# Results for crystals that contain cobalt: elastic constant C44, longitudinal speed of sound, transverse speed of sound and Poisson's ratio

Calculated values of elastic constant C44, longitudinal speed of sound, transverse speed of sound and Poisson's ratio follow for 9 crystals that contain cobalt. Method: BEEF-vdW. Program: VASP.

<table>
<tr><th>crystal</th><th>structure</th><th>C44 (GPa)</th><th>longitudinal speed of sound (km/s)</th><th>transverse speed of sound (km/s)</th><th>Poisson's ratio</th></tr>
<tr><td>In2Co</td><td>P4/mmm</td><td>32</td><td>4.18</td><td>2.33</td><td>0.2762</td></tr>
<tr><td>FeCo2Pb</td><td>Heusler</td><td>58</td><td>4.12</td><td>1.97</td><td>0.3518</td></tr>
<tr><td>Fe2CoPb</td><td>F-43m</td><td>65</td><td>3.96</td><td>1.88</td><td>0.3552</td></tr>
<tr><td>InFeCo2</td><td>Heusler</td><td>88</td><td>5.12</td><td>2.64</td><td>0.3191</td></tr>
<tr><td>Fe2CoSn</td><td>F-43m</td><td>98</td><td>5.06</td><td>2.59</td><td>0.3235</td></tr>
<tr><td>Al4Co2AgRu</td><td>I4/mmm</td><td>103</td><td>6.34</td><td>3.55</td><td>0.2709</td></tr>
<tr><td>Fe2CoGe</td><td>F-43m</td><td>123</td><td>5.80</td><td>3.02</td><td>0.3145</td></tr>
<tr><td>Al4Co2RhRu</td><td>I4/mmm</td><td>125</td><td>6.97</td><td>4.09</td><td>0.2371</td></tr>
<tr><td>GaFeCo2</td><td>Heusler</td><td>130</td><td>5.89</td><td>3.17</td><td>0.2957</td></tr>
</table>

The trend is positive. Crystals whose longitudinal speed of sound is higher usually show a higher elastic constant C44. An exception: In2Co has a higher longitudinal speed of sound than Fe2CoPb (4.18 km/s, 3.96 km/s), but a lower elastic constant C44 (32 GPa, 65 GPa). Going down the group, with all else fixed, the elastic constant C44 drops steadily: Fe2CoGe 123 GPa, Fe2CoSn 98 GPa, Fe2CoPb 65 GPa.